We consider here 19 crystals of three elements, whose Young's modulus and maximum zone-centre phonon frequency without LO shift were computed with PET-OMat-S in UPET 0.3.1 and are listed in the table that follows.

<table>
<tr><th>crystal</th><th>structure</th><th>Young's modulus (GPa)</th><th>max. phonon at Γ, no LO shift (cm⁻¹)</th></tr>
<tr><td>Ti2Al5Ag</td><td>P2</td><td>79.6</td><td>307.88</td></tr>
<tr><td>W4Mo3N7</td><td>P3m1</td><td>348.9</td><td>525.48</td></tr>
<tr><td>Al4NiPd</td><td>P4/mmm</td><td>139.0</td><td>350.85</td></tr>
<tr><td>Nb5WMo4</td><td>P4/mmm</td><td>154.8</td><td>246.72</td></tr>
<tr><td>ErZrHf2</td><td>Pmm2</td><td>137.7</td><td>152.47</td></tr>
<tr><td>TaW4N5</td><td>P-6m2</td><td>358.8</td><td>474.24</td></tr>
<tr><td>FeCuSi4</td><td>R-3m</td><td>106.4</td><td>372.60</td></tr>
<tr><td>K2InTl</td><td>F-43m</td><td>8.8</td><td>119.75</td></tr>
<tr><td>Zr3CN</td><td>R3m</td><td>224.2</td><td>538.92</td></tr>
<tr><td>NiAg2Sn</td><td>Pm</td><td>55.2</td><td>190.62</td></tr>
<tr><td>LaCo2Si</td><td>R-3m</td><td>84.8</td><td>370.81</td></tr>
<tr><td>PdPtSi2</td><td>Pm</td><td>169.9</td><td>395.02</td></tr>
<tr><td>In4SbP3</td><td>P3m1</td><td>61.1</td><td>301.49</td></tr>
<tr><td>Ni3RuN</td><td>C2/m</td><td>165.6</td><td>653.68</td></tr>
<tr><td>ZrHfSi3</td><td>Cc</td><td>146.1</td><td>370.56</td></tr>
<tr><td>TaCrAl10</td><td>P312</td><td>176.6</td><td>381.59</td></tr>
<tr><td>FePtGe2</td><td>P2_1</td><td>106.8</td><td>275.96</td></tr>
<tr><td>Sc2TlBi3</td><td>P-6m2</td><td>12.9</td><td>186.16</td></tr>
<tr><td>CoNiPd2</td><td>P2/m</td><td>193.2</td><td>258.78</td></tr>
</table>

The Young's modulus is highest for TaW4N5, with 358.8 GPa, and lowest for K2InTl, with 8.8 GPa. The maximum zone-centre phonon frequency without LO shift and the Young's modulus broadly rise together: where the one is higher, the other is usually higher as well. The tendency does not hold for FeCuSi4 and CoNiPd2. Although the maximum zone-centre phonon frequency without LO shift of FeCuSi4 is higher (372.60 cm⁻¹ as against 258.78 cm⁻¹), its Young's modulus of 106.4 GPa is lower than the 193.2 GPa of CoNiPd2.